Point defects in crystals that contain titanium: distance to the site's neighbours and density of states near the Fermi level

We report the distance to the site's neighbours and density of states near the Fermi level of 12 point defects in crystals that contain titanium, calculated at the PBEsol level with the unnamed code.

```
crystal,crystal structure,defect,mean distance to neighbours (Å),DOS within 0.4 eV of the Fermi level (states/eV per atom)
Ti2CN,C2/m,25% O,2.1713,0.353
Ti4C3N,R-3m,"B-doped, cell of 32 atoms",2.1749,0.188
TiNbCN,R3m,"Zr-doped, cell of 28 atoms",2.2195,0.334
TiVRuC,P-3m1,"Se-doped, cell of 32 atoms",2.2955,0.712
Ti3NiSi4,Pm,6.25% Ge,2.6165,0.515
TiRu,CsCl type,12.5% Mn,2.6344,0.470
ZrTi3Si4,Pm,3.12% Al,2.6419,0.397
Ti5Se4,I4/m,"Br-doped, cell of 27 atoms",2.6420,0.709
TiSi2,Fddd,12.5% Mg,2.7623,0.372
TiNbAl6,C2/m,"In-doped, cell of 24 atoms",2.8672,0.323
Ti2GaC,P6_3/mmc,"Sn-doped, cell of 32 atoms",2.9570,0.356
ZrTiSn2,Pmn2_1,"In-doped, cell of 32 atoms",2.9944,0.533
```

Across these crystals, density of states near the Fermi level does not follow distance to the site's neighbours in any evident way. ZrTi3Si4 with 3.12% Al and Br-doped Ti5Se4 have nearly equal distances to the site's neighbours (2.6419 Å and 2.6420 Å) but clearly different densities of states near the Fermi level (0.397 states/eV per atom and 0.709 states/eV per atom). With 2.9944 Å, the distance to the site's neighbours of In-doped ZrTiSn2 is the largest in the set. At the other end, Ti2CN with 25% O has 2.1713 Å.